## Densities of states near the Fermi level for a set of crystals of three elements

The table lists the densities of states near the Fermi level of 11 crystals of three elements, calculated with LDA in Quantum ESPRESSO. These calculations use structures previously relaxed with PBE. Mean atomic masses are taken from the formulas, not from the calculations.

```
crystal   structure  DOS within 0.2 eV of the Fermi level (states/eV per atom)  mean atomic mass (u)
FePt3B2        Fmm2                                                        0.8                   110
BaHfAl4       F-43m                                                        0.7                    71
FeCoB2         Amm2                                                        0.7                    34
VMoN2         P-6m2                                                        0.6                    44
Co3NiSi4         R3                                                        0.4                    43
AgAuSn2       P-6m2                                                        0.4                   136
ScTi3N4       Pm-3m                                                        0.4                    31
Ti3AlN4       Pm-3m                                                        0.4                    28
CoRuSi4        R-3m                                                        0.3                    45
Pd2SiGe        Pmma                                                        0.2                    78
SiGe2Sn         R3m                                                        0.1                    73
```

Here the density of states near the Fermi level says little about the mean atomic mass. At 0.8 states/eV per atom, the density of states near the Fermi level of FePt3B2 is the highest in the table. At 0.1 states/eV per atom, that of SiGe2Sn is the lowest.